The lattice parameter a and elastic constant C11 shown here were obtained from rigid-ion Morse calculations in LAMMPS 22 Jul 2025 for 6 crystals of space group P-6m2.

```json
[
  {"crystal": "SrCaO2", "a (Å)": 3.3934, "C11 (GPa)": 139},
  {"crystal": "Sc2ZnSnO6", "a (Å)": 3.4551, "C11 (GPa)": 109},
  {"crystal": "Sc2ZnGeO6", "a (Å)": 3.3742, "C11 (GPa)": 178},
  {"crystal": "CaZnO2", "a (Å)": 3.8257, "C11 (GPa)": 105},
  {"crystal": "Sc2CoSnO6", "a (Å)": 3.4552, "C11 (GPa)": 103},
  {"crystal": "BaCaO2", "a (Å)": 3.4795, "C11 (GPa)": 110}
]
```

Sc2ZnGeO6 came out with the highest elastic constant C11, 178 GPa, and Sc2CoSnO6 with the lowest elastic constant C11, 103 GPa. When the crystals were compared, those with a higher elastic constant C11 mostly had a smaller lattice parameter a. The trend was broken by CaZnO2 and Sc2CoSnO6: although the elastic constant C11 of CaZnO2 (105 GPa) was higher than that of Sc2CoSnO6 (103 GPa), its lattice parameter a (3.8257 Å) was larger than that of Sc2CoSnO6 (3.4552 Å).